This table reports the density of states near the Fermi level and volume per atom of 9 crystals of space group P-3m1, calculated with LAK using VASP.

| crystal | DOS within 0.2 eV of the Fermi level (states/eV per atom) | volume per atom (Å³) |
|---|---|---|
| Nb2CN | 0.430 | 11.2 |
| Al3Ni2Rh | 0.574 | 12.7 |
| HfW2C3 | 0.438 | 11.1 |
| Ni2RuSi6 | 0.240 | 13.8 |
| ZrTa2C3 | 0.271 | 11.9 |
| SrAl2Si2 | 0.040 | 22.8 |
| Al3Cu2 | 0.220 | 14.9 |
| Al3RhRu2 | 0.447 | 13.6 |
| Al3Pt2 | 0.163 | 16.1 |

Of all entries, HfW2C3 has the smallest volume per atom at 11.1 Å³, whereas SrAl2Si2 reaches 22.8 Å³, the largest volume per atom listed. There is a general tendency for the density of states near the Fermi level to be lower where the volume per atom is larger. One deviation concerns Al3Ni2Rh and Nb2CN, where the volume per atom is larger for Al3Ni2Rh (12.7 Å³, compared with 11.2 Å³ for Nb2CN) but the density of states near the Fermi level of Al3Ni2Rh (0.574 states/eV per atom) is higher than that of Nb2CN (0.430 states/eV per atom). A mean volume per atom of 11.4 Å³ is found for the 3 entries that contain carbon, while the remaining entries give 15.7 Å³.